Using r2SCAN in the unnamed plane-wave code, the Fermi velocity and mean nearest-neighbour distance were calculated for 11 crystals that contain gallium, and the results are tabulated below.

| crystal | structure | mean Fermi velocity (×10⁵ m/s) | mean nearest-neighbour distance (Å) |
|---|---|---|---|
| GaCuTe2 | R3m | 3.9 | 2.566 |
| GaAgTe2 | P3m1 | 4.6 | 2.760 |
| GaAlP2 | P4/mmm | 5.8 | 2.542 |
| BaZnGaPt | R3m | 5.9 | 2.759 |
| GaAlAs2 | P4/mmm | 6.8 | 2.646 |
| GaSe | P6_3/mmc | 7.3 | 2.663 |
| GaCuTe2 | P4/mmm | 7.7 | 2.804 |
| GaAlSb2 | P4/mmm | 8.5 | 2.853 |
| GaAlSb2 | C2/m | 10.6 | 2.833 |
| GaTe | rock salt | 11.6 | 2.930 |
| GaSn | I-4m2 | 11.8 | 2.843 |

GaSn has the highest Fermi velocity (11.8 ×10⁵ m/s), while GaCuTe2 (R3m) has the lowest Fermi velocity (3.9 ×10⁵ m/s). On the whole, the Fermi velocity rises with the mean nearest-neighbour distance.

For GaAgTe2 and GaAlAs2 the order is different: GaAgTe2 has the larger mean nearest-neighbour distance (2.760 Å versus 2.646 Å), while its Fermi velocity (4.6 ×10⁵ m/s) is lower than that of GaAlAs2 (6.8 ×10⁵ m/s). Compare GaAlSb2 (P4/mmm) and GaSn: close in mean nearest-neighbour distance (2.853 Å, 2.843 Å), they are well apart in Fermi velocity (8.5 ×10⁵ m/s, 11.8 ×10⁵ m/s). With one element replaced by the next one down its group each time, the Fermi velocity rises throughout: GaAlP2 5.8 ×10⁵ m/s, GaAlAs2 6.8 ×10⁵ m/s, GaAlSb2 (P4/mmm) 8.5 ×10⁵ m/s.